Here are 11 crystals that contain palladium with their bulk modulus, shear modulus and maximum zone-centre phonon frequency without LO shift. The values come from EAM calculations run in LAMMPS. No calculation is behind the mean atomic mass. It is read off the formula.

| crystal | structure | mean atomic mass (u) | bulk modulus (GPa) | shear modulus (GPa) | max. phonon at Γ, no LO shift (cm⁻¹) |
|---|---|---|---|---|---|
| Ni3Pd | P4/mmm | 71 | 155.1 | 60.15 | 289.00 |
| Ni2Pd | C2/c | 75 | 147.9 | 49.49 | 268.21 |
| CoNiPdPt | Pm | 105 | 208.4 | 59.81 | 259.04 |
| FeCoPd2 | P4/mmm | 82 | 186.3 | 58.91 | 251.52 |
| Fe2Ni2PdPt3 | Pmm2 | 115 | 204.1 | 55.48 | 250.94 |
| Fe2PdPt | C2/m | 103 | 189.4 | 53.48 | 250.23 |
| Fe2Ni2Pd3Pt | Amm2 | 93 | 164.4 | 52.19 | 247.84 |
| FePd3 | Cu3Au type | 94 | 196.7 | 58.63 | 227.47 |
| Ni2AuPd | I-4m2 | 105 | 143.4 | 36.05 | 213.06 |
| Pd7W | Fm-3m | 116 | 167.5 | 39.80 | 207.77 |
| TaPd8 | I4/mmm | 115 | 169.4 | 33.01 | 182.21 |

Shear modulus and maximum zone-centre phonon frequency without LO shift tend to move together here. The crystals with a higher shear modulus mostly show a higher maximum zone-centre phonon frequency without LO shift. This does not hold for FePd3 and Ni2Pd, though: the shear modulus of FePd3 is higher (58.63 GPa compared with 49.49 GPa), yet its maximum zone-centre phonon frequency without LO shift is lower than that of Ni2Pd (227.47 cm⁻¹ compared with 268.21 cm⁻¹). The highest maximum zone-centre phonon frequency without LO shift belongs to Ni3Pd (289.00 cm⁻¹), the lowest to TaPd8 (182.21 cm⁻¹).